## Crystals of three elements: calculated shear modulus and linear thermal expansion coefficient at 300 K

Using PBEsol as implemented in VASP, we computed the shear modulus and linear thermal expansion coefficient at 300 K of 13 crystals of three elements. The table below summarizes these values.

| crystal | shear modulus (GPa) | linear thermal expansion at 300 K (×10⁻⁶/K) |
|---|---|---|
| Cs3RbBr4 (Pm-3m) | 5.9 | 39.4 |
| RbK3Cl4 (Pm-3m) | 9.4 | 38.1 |
| K4HCl3 (Pm-3m) | 10.1 | 44.9 |
| ScAlPd2 (Heusler) | 42.4 | 13.1 |
| LiGaSi (half-Heusler) | 51.1 | 13.9 |
| AlNiCu (P3m1) | 58.5 | 14.6 |
| ZrPdGe (half-Heusler) | 59.1 | 7.6 |
| GaInN2 (R3m) | 70.2 | 4.4 |
| ZnPt6Sn (Fm-3m) | 79.4 | 10.3 |
| TiCoSi (Pnma) | 107.6 | 7.4 |
| TiFe2Sn (Heusler) | 116.9 | 8.3 |
| TaW2Mo (Pmmm) | 128.4 | 4.6 |
| Hf3TiB8 (P6/mmm) | 257.0 | 4.8 |

There is a broad tendency for the shear modulus to be lower in crystals whose linear thermal expansion coefficient at 300 K is larger. Compare TiFe2Sn with GaInN2. The linear thermal expansion coefficient at 300 K is larger for TiFe2Sn (8.3 ×10⁻⁶/K against 4.4 ×10⁻⁶/K), but the shear modulus of TiFe2Sn is higher (116.9 GPa against 70.2 GPa). The comparison of AlNiCu with ScAlPd2 departs from the tendency as well, since AlNiCu has the larger linear thermal expansion coefficient at 300 K, 14.6 ×10⁻⁶/K compared with 13.1 ×10⁻⁶/K, while its shear modulus is higher, at 58.5 GPa against 42.4 GPa. Of all the entries, Hf3TiB8 reaches the highest shear modulus, 257.0 GPa, whereas Cs3RbBr4 shows the lowest, 5.9 GPa.